All the values in the table below come from calculations, not measurements: PBE in the unnamed plane-wave code was used to work out the density and volume per atom of 13 crystals that contain tungsten.

```
crystal     structure  density (g/cm³)  volume per atom (Å³)
K3W2            P-3m1             3.80                 42.40
WCl2F4       P4_2/mnm             2.65                 29.59
Ca3W           I4/mmm             4.50                 28.02
ZrWSe3          P-3m1             6.93                 24.52
BaW2      cubic Laves            12.51                 22.34
Nb2W         P4_2/mnm             9.31                 21.97
Hf2W2TeS        P-3m1            12.49                 19.59
Ir4W             Fmm2            17.17                 18.42
AuW3            Fm-3m            18.82                 16.51
W5C             P-6m2            17.65                 14.60
WS          NiAs type            12.34                 14.53
CoW         rock salt            13.91                 14.49
W3N4            Pm-3m            13.47                 10.70
```

The largest volume per atom in this table is that of K3W2, 42.40 Å³, while the smallest is that of W3N4, 10.70 Å³. Broadly speaking, where the density is higher, the volume per atom is smaller.

Compare AuW3 with W3N4. Although AuW3 has the higher density of the two (18.82 g/cm³ and 13.47 g/cm³), its volume per atom of 16.51 Å³ is larger than the 10.70 Å³ of W3N4. Why is AuW3 denser than W3N4 when its volume per atom is larger? Its mean atomic mass is 187.1 u, against 86.8 u for W3N4. Density is the mean atomic mass divided by the volume per atom, so the heavier atoms more than make up for the extra volume. Comparing Ir4W with WS gives another counter-example. Of the two, Ir4W has the higher density, 17.17 g/cm³ rather than 12.34 g/cm³, and yet the volume per atom of Ir4W, 18.42 Å³, is larger than the 14.53 Å³ found for WS. Although the atoms in Ir4W take up more room than those in WS, Ir4W is denser. This is because its mean atomic mass is 190.5 u, compared with 108.0 u for WS, and density is simply mean atomic mass over volume per atom.